Computed volume per atom and elastic constant C44 of selected crystals that contain barium

The table lists the volume per atom and elastic constant C44 of 10 crystals that contain barium, calculated with MACE-MPA-0 in MACE.

\begin{tabular}{lrr}
\hline
crystal & volume per atom (Å³) & C44 (GPa) \\
\hline
KBa3Ru2O9 (P6\_3/mmc) & 17.8 & 26.5 \\
BaCaRu2O6 (P4/mmm) & 12.8 & 50.5 \\
Ba2GeSnO6 (P4/mmm) & 13.6 & 98.5 \\
Ba2O3 (I4\_1md) & 19.6 & 8.2 \\
Ba2LiBrO6 (Fm-3m) & 13.6 & 60.5 \\
BaSnSO2 (P4/mmm) & 18.6 & 34.3 \\
Ba2SrNb3O9 (P-3m1) & 14.1 & 87.4 \\
BaSr3Sb2O (I4mm) & 32.1 & 20.5 \\
BaCd3Te4 (Pm-3m) & 33.5 & 10.8 \\
BaCa3Sb2O (I4mm) & 28.7 & 18.0 \\
\hline
\end{tabular}

The largest volume per atom in the table is found for BaCd3Te4 (33.5 Å³), the smallest for BaCaRu2O6 (12.8 Å³). A higher elastic constant C44 mostly goes with a smaller volume per atom. One departure from this is found for Ba2SrNb3O9 compared with BaCaRu2O6. The elastic constant C44 is higher for Ba2SrNb3O9 (87.4 GPa against 50.5 GPa), but the volume per atom is larger (14.1 Å³ against 12.8 Å³).